### Minimum optical phonon frequency and mean nearest-neighbour distance across a set of crystals of space group P4/mmm that contain oxygen

For 13 crystals of space group P4/mmm that contain oxygen we list here the minimum optical phonon frequency and mean nearest-neighbour distance, which were obtained from calculations with SevenNet-l3i5, carried out in SevenNet.

| crystal | min. optical phonon at Γ (cm⁻¹) | mean nearest-neighbour distance (Å) |
|---|---|---|
| Mg2TiMnO6 | -279.2 | 2.014 |
| La2AlBiO6 | -287.5 | 2.136 |
| Nd2VCrO6 | -97.1 | 2.111 |
| SrZr3Pb2O9 | -129.6 | 2.273 |
| NbPb2BiO6 | -256.9 | 2.253 |
| YTiAl2O6 | -322.8 | 1.979 |
| Ba2ZrRuO6 | 80.2 | 2.216 |
| KLaZr2O6 | -107.4 | 2.250 |
| ScRuBi2O6 | -265.5 | 2.159 |
| Ba2HfCrO6 | -268.0 | 2.178 |
| SrTiAl2O6 | -370.2 | 1.970 |
| ScTaGe2O6 | -306.1 | 2.107 |
| Sr2NbPbO6 | -155.5 | 2.240 |

The largest mean nearest-neighbour distance in the table belongs to SrZr3Pb2O9 and the smallest to SrTiAl2O6, the two values being 2.273 Å and 1.970 Å. Comparing the minimum optical phonon frequency with the mean nearest-neighbour distance, one finds that the two mostly rise together, a higher minimum optical phonon frequency going with a larger mean nearest-neighbour distance in most of the table. Compare Nd2VCrO6 and NbPb2BiO6. Although the minimum optical phonon frequency of Nd2VCrO6 is higher (-97.1 cm⁻¹ against -256.9 cm⁻¹), its mean nearest-neighbour distance (2.111 Å) is smaller than the 2.253 Å of NbPb2BiO6. As the table of phonon frequencies is read, it should be kept in mind that a negative number represents an imaginary frequency, which in turn means that the structure cannot be stable in this form.